Calculated density of states near the Fermi level and energy above the bulk of sheets that contain molybdenum

The table that follows reports the density of states near the Fermi level and energy above the bulk of 18 sheets that contain molybdenum, each calculated with PBE+D3(BJ) in VASP.

| crystal | form | DOS within 0.2 eV of the Fermi level (states/eV per atom) | energy above the bulk (J/m²) |
|---|---|---|---|
| Ta4MoS10 | single layer | 0.50 | 0.554 |
| ReMo2S6 | single layer | 0.50 | 0.572 |
| ZrMoSe4 | 2 layers | 0.55 | 0.575 |
| Mo4Te6SeS | 2 layers | 0.33 | 0.576 |
| ReMoSe4 | single layer | 0.43 | 0.587 |
| ReMo4S10 | 2 layers | 0.37 | 0.593 |
| TiMoS4 | 2 layers | 0.54 | 0.593 |
| WMoAs2I2 | single layer | 0.42 | 0.593 |
| WMoTe4 | 4 layers | 0.26 | 0.601 |
| VMoS4 | 2 layers | 0.54 | 0.604 |
| NbMo2Se3S3 | single layer | 0.46 | 0.605 |
| TaMoSe4 | 3 layers | 0.58 | 0.609 |
| ReMoS4 | 5 layers | 0.46 | 0.616 |
| NbMoSe4 | 4 layers | 0.59 | 0.624 |
| VMo2Se2S4 | 2 layers | 0.40 | 0.625 |
| ReMo3Te3S5 | 2 layers | 0.37 | 0.630 |
| V2Mo2Te5Se3 | single layer | 0.50 | 0.714 |
| TiVMo2Te8 | single layer | 0.55 | 0.741 |

The highest density of states near the Fermi level in the table belongs to NbMoSe4 (0.59 states/eV per atom), and the lowest belongs to WMoTe4 (0.26 states/eV per atom). The density of states near the Fermi level does not follow the energy above the bulk in any evident way across this set.